Calculated formation energy, net spin moment per atom and volume per atom of crystals that contain nickel

For 7 crystals that contain nickel, the formation energy, net spin moment per atom and volume per atom were calculated with PBE, using VASP 6.6.1, and are summarised in the table. The mean atomic mass is not a result of the calculations but follows from the formula.

```
crystal,structure,mean atomic mass (u),formation energy (eV/atom),net moment per atom (μB),volume per atom (Å³)
MnFe4Ni3Pt2,Pm,84,-0.11,1.704,12.65
LaNiCu12,Fm-3c,69,-0.10,0.000,13.91
La2NiGe3,P6/mmm,92,-0.81,0.000,22.34
Ni20Sn3C6,Fm-3m,55,0.11,0.000,10.21
Hf2Ni21C6,Fm-3m,57,-0.03,0.000,9.89
Sc5Ni15B,P4/mmm,53,-0.43,0.045,12.47
VAl18Co4Ni3,Cm,36,-0.41,0.000,14.26
```

At the ends of the range of the formation energy stand Ni20Sn3C6 (0.11 eV/atom) and La2NiGe3 (-0.81 eV/atom). A larger volume per atom mostly goes with a lower formation energy. An exception is seen for LaNiCu12 and Sc5Ni15B: LaNiCu12 has the larger volume per atom of the two (13.91 Å³ against 12.47 Å³), yet its formation energy is higher (-0.10 eV/atom against -0.43 eV/atom).